### Calculated band gap, volume per atom and density for crystals that contain gallium

Listed here are 6 crystals that contain gallium together with their band gap, volume per atom and density, which were obtained from PBEsol calculations in VASP 6.6.1.

| crystal | structure | band gap (eV) | volume per atom (Å³) | density (g/cm³) |
|---|---|---|---|---|
| GaInSb2 | Ima2 | 0.000 | 31.6 | 5.63 |
| Ga3In2BSb6 | Pmm2 | 0.000 | 28.4 | 5.75 |
| Ga5InSb3P3 | Cm | 0.000 | 24.9 | 5.12 |
| GaInP2 | Amm2 | 0.794 | 22.6 | 4.52 |
| Sc3GaInN5 | I4mm | 0.394 | 11.2 | 5.76 |
| GaAlN2 | Pmmn | 2.083 | 8.9 | 5.85 |

The 3 crystals that contain antimony have a mean band gap of 0.000 eV, compared with 1.090 eV for the rest. Moving to entries with a larger volume per atom, one usually finds that the band gap is smaller. This does not hold for GaInP2 compared with Sc3GaInN5. With a larger volume per atom, 22.6 Å³ versus 11.2 Å³, GaInP2 nonetheless has a larger band gap, 0.794 eV versus 0.394 eV.

The band gaps reported here were obtained with PBEsol, which usually gives smaller values than are measured.